For 12 films with (110) faces we computed the electron affinity, ionisation energy and band gap with TPSS in VASP, and the results are collected in the table. Before these calculations, the structures had already been relaxed with PBEsol.

| crystal | crystal structure | film | electron affinity (eV) | ionisation energy (eV) | band gap (eV) |
|---|---|---|---|---|---|
| InAs(110) | zinc blende | 10.8 Å | 4.06 | 4.85 | 0.78 |
| YN(110) | rock salt | 6.9 Å | 1.66 | 2.70 | 1.04 |
| Mg3Zn2O5(110) | – | 7 Å, Zn at the surface | 4.49 | 5.62 | 1.13 |
| In2Se3(110) | Imm2 | 11.6 Å | 4.56 | 5.93 | 1.37 |
| Mg3ZnO4(110) | – | 12 Å, Zn at the surface | 4.20 | 5.67 | 1.47 |
| Si3Ge2(110) | C2/m | 7.7 Å, H-capped | 3.34 | 4.88 | 1.54 |
| MgO(110) | – | 7 Å, Mg at the surface | 2.43 | 4.54 | 2.12 |
| K2HgO2(110) | I4/mmm | 8.3 Å | 1.63 | 4.11 | 2.48 |
| RbH(110) | rock salt | 12.6 Å | 0.71 | 3.27 | 2.56 |
| ZrHfO4(110) | I4_1/a | 5.4 Å | 2.21 | 5.23 | 3.01 |
| CsCl(110) | CsCl type | 5.8 Å | 0.85 | 5.51 | 4.66 |
| LiCl(110) | rock salt | 14.3 Å | 1.28 | 6.76 | 5.48 |

The largest band gap belongs to LiCl(110) (5.48 eV), the smallest band gap to InAs(110) (0.78 eV). If you compare two crystals from the table, the one with the larger electron affinity usually has the smaller band gap.

The tendency does not hold for In2Se3(110) and InAs(110). The electron affinity of In2Se3(110) is larger, 4.56 eV compared with 4.06 eV, but its band gap, 1.37 eV, is larger than that of InAs(110), 0.78 eV. Mg3ZnO4(110) and YN(110) do not follow the tendency either. With 4.20 eV for Mg3ZnO4(110) and 1.66 eV for YN(110), the electron affinity is larger for Mg3ZnO4(110), while the band gap is larger for Mg3ZnO4(110), at 1.47 eV against 1.04 eV.